### Volume per atom and density across elemental crystals

The rows hold 15 elemental crystals. Their volume per atom and density are calculated values, obtained with r2SCAN+D3(BJ) in GPAW.

| crystal | volume per atom (Å³) | density (g/cm³) |
|---|---|---|
| P (Pa-3) | 34.54 | 1.5 |
| Bi (Pm-3m) | 33.70 | 10.3 |
| Se (C222_1) | 29.03 | 4.5 |
| Se (R-3) | 26.89 | 4.9 |
| In (fcc) | 25.60 | 7.4 |
| S (Pnnm) | 25.33 | 2.1 |
| S (C222_1) | 24.66 | 2.2 |
| As (R-3m) | 21.58 | 5.8 |
| Li (fcc) | 20.13 | 0.6 |
| Ga (Cmce) | 19.03 | 6.1 |
| As (bcc) | 18.27 | 6.8 |
| Au (bcc) | 17.55 | 18.6 |
| Si (Pm-3m) | 15.91 | 2.9 |
| P (R-3m) | 15.52 | 3.3 |
| O (P3_221) | 11.77 | 2.3 |

No crystal in the table exceeds P (Pa-3) in volume per atom, at 34.54 Å³. None falls below O, at 11.77 Å³. Here the density of a crystal does not help to predict its volume per atom. Divide the mean atomic mass by the volume per atom to get the density. For u and Å³, the factor 1.6605 converts the result to g/cm³.